The table lists the volume per atom, formation energy and density of 12 crystals of space group Pm that contain arsenic, calculated with PBEsol in the unnamed plane-wave code. The mean atomic mass is computed from the formula and is not an output of the calculations.

| crystal | volume per atom (Å³) | mean atomic mass (u) | formation energy (eV/atom) | density (g/cm³) |
|---|---|---|---|---|
| AlGa2InBi2As2 | 28.39 | 106.1 | -0.083 | 6.21 |
| AlGa2As3 | 22.73 | 65.2 | -0.355 | 4.76 |
| AlBSbAs | 20.50 | 58.6 | 0.201 | 4.75 |
| Al3B5As8 | 16.27 | 45.9 | 0.177 | 4.69 |
| YCo2Au2As2 | 16.35 | 107.2 | -0.349 | 10.89 |
| Al3Ga4InAs8 | 23.37 | 67.1 | -0.335 | 4.77 |
| Al3In5Sb6As2 | 30.74 | 96.0 | -0.113 | 5.18 |
| Al3In5Sb6AsP | 30.30 | 93.2 | -0.112 | 5.11 |
| Sc3B5As4P4 | 15.62 | 38.3 | -0.344 | 4.07 |
| Ga2In2As3P | 24.57 | 78.1 | -0.237 | 5.28 |
| Ga6In2As5N3 | 18.78 | 66.5 | -0.128 | 5.88 |
| Al2Ga4As5N | 20.22 | 60.1 | -0.333 | 4.94 |

The density ranges from 4.07 g/cm³ for Sc3B5As4P4 to 10.89 g/cm³ for YCo2Au2As2. In general, a higher density goes with a higher mean atomic mass in this table.

Ga6In2As5N3 is an exception to this: its density is higher than that of Al3In5Sb6AsP (5.88 g/cm³ against 5.11 g/cm³), yet its mean atomic mass is lower (66.5 u against 93.2 u). With a volume per atom of 30.30 Å³, the atoms of Al3In5Sb6AsP occupy more space than those of Ga6In2As5N3, which need 18.78 Å³. This outweighs their larger mass and makes Al3In5Sb6AsP the less dense crystal.